Here we summarize r2SCAN+rVV10 calculations in VASP of the densities of states near the Fermi level for 11 crystals that contain sulfur. All calculations start from structures relaxed with r2SCAN+D3(BJ). Note that the mean atomic mass comes from the formula alone, not from the calculations.

```
crystal            DOS within 0.2 eV of the Fermi level (states/eV per atom)  mean atomic mass (u)
NbS2 (P6_3/mmc)                                                         0.88                  52.3
NbPtSe2S2 (P-6m2)                                                       0.70                  85.0
ReMoSe2S2 (P3m1)                                                        0.59                  84.0
CuS (Pmmn)                                                              0.57                  47.8
ReMoS4 (Pm)                                                             0.50                  68.4
TiNbS4 (P-6m2)                                                          0.48                  44.8
VS6N2 (R3)                                                              0.39                  30.1
AgGaS2 (P-6m2)                                                          0.34                  60.4
Sn2Se3S (P3m1)                                                          0.33                  84.4
SnTeS (P3m1)                                                            0.23                  92.8
VS2 (P6_3/mmc)                                                          0.17                  38.4
```

Of all the crystals listed, NbS2 has the highest density of states near the Fermi level (0.88 states/eV per atom) and VS2 the lowest (0.17 states/eV per atom). In this table there is no clear relation between the density of states near the Fermi level and the mean atomic mass. If we split the table, the 3 crystals that contain niobium come to a mean density of states near the Fermi level of 0.69 states/eV per atom, compared with 0.39 states/eV per atom for the remaining ones.